# Change in volume per atom and distance to the site's neighbours across antimony-doped crystals that contain oxygen

For 10 antimony-doped crystals that contain oxygen, change in volume per atom and distance to the site's neighbours were calculated with PET-OMat-S using UPET 0.3.1. The results are tabulated below.

\begin{tabular}{lrrrr}
\hline
crystal & crystal structure & defect & change in volume (\%) & mean distance to neighbours (Å) \\
\hline
ZrHfSi2O8 & I-4m2 & Sb-doped, cell of 36 atoms & 3.58 & 1.8792 \\
Ta2O5 & C2/c & Sb-doped, cell of 28 atoms & -0.27 & 2.0126 \\
BaSrZrHfO6 & I-4 & Sb-doped, cell of 40 atoms & -0.58 & 2.0452 \\
IrRuO4 & P-42\_1m & Sb-doped, cell of 24 atoms & 1.74 & 2.0309 \\
BaSr2Ti3O9 & P-3m1 & Sb-doped, cell of 45 atoms & 1.53 & 2.0036 \\
CdSn5O6 & Pmm2 & Sb-doped, cell of 24 atoms & -0.06 & 2.1124 \\
Na2GeO3 & Cmc2\_1 & Sb-doped, cell of 36 atoms & 2.60 & 1.9892 \\
GeSn3O8 & P2 & Sb-doped, cell of 24 atoms & 1.19 & 2.0335 \\
MgZn3Cd2O6 & R3 & Sb-doped, cell of 24 atoms & 0.91 & 2.1233 \\
CdSnO3 & R-3 & Sb-doped, cell of 40 atoms & 0.19 & 2.0406 \\
\hline
\end{tabular}

A larger distance to the site's neighbours generally goes with a smaller change in volume per atom in this set. Sb-doped MgZn3Cd2O6 departs from this. Its distance to the site's neighbours is larger than that of Sb-doped Ta2O5 (2.1233 Å against 2.0126 Å), yet its change in volume per atom is larger (0.91 % against -0.27 %). Sb-doped ZrHfSi2O8 has the largest change in volume per atom in the table, 3.58 %. The smallest change in volume per atom, -0.58 %, belongs to Sb-doped BaSrZrHfO6. Sb-doped Ta2O5 and Sb-doped BaSr2Ti3O9 have nearly the same distance to the site's neighbours (2.0126 Å and 2.0036 Å) but clearly different change in volume per atom (-0.27 % and 1.53 %).